**Computed band gap, effective electron mass and effective hole mass for a set of crystals of space group P3m1**

We collect here the band gap, effective electron mass and effective hole mass of 9 crystals of space group P3m1. Each value was computed with r2SCAN+rVV10 using VASP. The crystal structures were relaxed beforehand with r2SCAN.

```
crystal      band gap (eV)  electron mass (mₑ)  hole mass (mₑ)
Al2In6AsP7             1.4               0.113            0.26
Al2Ga6AsP7             1.6               0.296            0.34
ZrHfSnO6               3.2               0.737            0.96
AlGa5Sb6               0.5               0.032            0.07
Cd4TeSe2S              0.4               0.090            0.25
ZrSi3C4                0.9               1.183            2.07
Al2Ga3InAs6            0.7               0.092            0.22
ZnCdSeS                1.2               0.137            0.38
Zn3Te2Se               1.1               0.131            0.29
```

The data show a tendency for the effective electron mass and the band gap to move together. A crystal with a larger effective electron mass mostly has a larger band gap. The trend does not hold for ZrSi3C4 relative to Al2In6AsP7. The effective electron mass is larger for ZrSi3C4 (1.183 mₑ) than for Al2In6AsP7 (0.113 mₑ). The band gap of ZrSi3C4 (0.9 eV) is nonetheless smaller than that of Al2In6AsP7 (1.4 eV).